The table below collects the minimum direct gap and mean nearest-neighbour distance for 12 crystals of space group R-3c, computed with PBEsol in the unnamed code. The mean atomic mass column isn't a calculated result, since it simply follows from the formula.

| crystal | minimum direct gap (eV) | mean nearest-neighbour distance (Å) | mean atomic mass (u) |
|---|---|---|---|
| NaBiO3 | 0.494 | 2.1452 | 56.0 |
| In2S3 | 0.682 | 2.5582 | 65.2 |
| Cr2O3 | 1.433 | 1.9569 | 30.4 |
| InBO3 | 3.277 | 1.5384 | 34.7 |
| SrZrO3 | 3.737 | 2.1694 | 45.4 |
| La2O3 | 3.974 | 2.3855 | 65.2 |
| LaScO3 | 4.052 | 2.1319 | 46.4 |
| Sc2O3 | 4.301 | 2.0561 | 27.6 |
| Y2O3 | 4.568 | 2.2239 | 45.2 |
| ZnCO3 | 4.603 | 1.4520 | 25.1 |
| CaCO3 | 5.152 | 1.5018 | 20.0 |
| AlBO3 | 5.920 | 1.4907 | 17.2 |

On the whole, mean atomic mass and minimum direct gap pull in opposite directions, in the sense that crystals whose mean atomic mass is higher mostly have a smaller minimum direct gap. Not every pair fits. With 46.4 u, LaScO3 has a higher mean atomic mass than Cr2O3 (30.4 u), and still its minimum direct gap of 4.052 eV is larger than that of Cr2O3, 1.433 eV. If we look down the minimum direct gap column, AlBO3 has the largest minimum direct gap, 5.920 eV, while NaBiO3 has the smallest minimum direct gap, 0.494 eV. There is no simple group trend here. Moving one element down its column of the periodic table, the minimum direct gap changes direction along the way: Sc2O3 4.301 eV, Y2O3 4.568 eV, La2O3 3.974 eV.